# Calculated mean nearest-neighbour distance and band gap of crystals of space group P-4m2

For 7 crystals of space group P-4m2, the mean nearest-neighbour distance and band gap were calculated with RPBE, using VASP, and the results are collected in the following table. It should be kept in mind that the mean atomic mass depends only on the formula and is not a computed result.

| crystal | mean atomic mass (u) | mean nearest-neighbour distance (Å) | band gap (eV) |
|---|---|---|---|
| AlInAs2 | 72.9 | 2.56 | 0.4 |
| In2PN | 68.7 | 2.35 | 0.0 |
| ScZnTlC2 | 67.7 | 2.33 | 0.0 |
| Ga2PN | 46.1 | 2.15 | 0.0 |
| Al2PN | 24.7 | 2.09 | 0.0 |
| ZrHfO4 | 55.6 | 2.07 | 4.3 |
| B2PN | 16.7 | 1.75 | 0.5 |

The mean atomic mass and the mean nearest-neighbour distance are seen to rise together in most cases, so that crystals with a higher mean atomic mass tend to show a larger mean nearest-neighbour distance. An exception to this is found in ZrHfO4 and Ga2PN. The mean atomic mass of ZrHfO4 is higher (55.6 u against 46.1 u), yet its mean nearest-neighbour distance is smaller, at 2.07 Å compared with 2.15 Å. The largest mean nearest-neighbour distance in the table is found for AlInAs2, at 2.56 Å, and the smallest mean nearest-neighbour distance for B2PN, at 1.75 Å.